For each of 7 crystals of the NiAs type, the lattice parameter a, Young's modulus and transverse speed of sound given in the table were obtained from PET-MAD-S 1.6 calculations carried out with UPET.

<table>
<tr><th>crystal</th><th>a (Å)</th><th>Young's modulus (GPa)</th><th>transverse speed of sound (km/s)</th></tr>
<tr><td>SiGe</td><td>3.70</td><td>86.8</td><td>2.63</td></tr>
<tr><td>GaAs</td><td>3.73</td><td>39.9</td><td>1.50</td></tr>
<tr><td>ThBi</td><td>4.60</td><td>67.5</td><td>1.59</td></tr>
<tr><td>GeSn</td><td>4.06</td><td>23.9</td><td>1.14</td></tr>
<tr><td>AlAs</td><td>3.75</td><td>77.8</td><td>2.49</td></tr>
<tr><td>YN</td><td>3.40</td><td>222.7</td><td>3.96</td></tr>
<tr><td>InAs</td><td>3.98</td><td>39.5</td><td>1.44</td></tr>
</table>

An inverse relation between lattice parameter a and Young's modulus is apparent. Crystals whose lattice parameter a is larger generally have a lower Young's modulus, though not in every case. ThBi and InAs go against this tendency. ThBi has the larger lattice parameter a of the two (4.60 Å against 3.98 Å). Yet its Young's modulus is higher: 67.5 GPa against 39.5 GPa. Of all entries, ThBi has the largest lattice parameter a and YN the smallest lattice parameter a, at 4.60 Å and 3.40 Å respectively.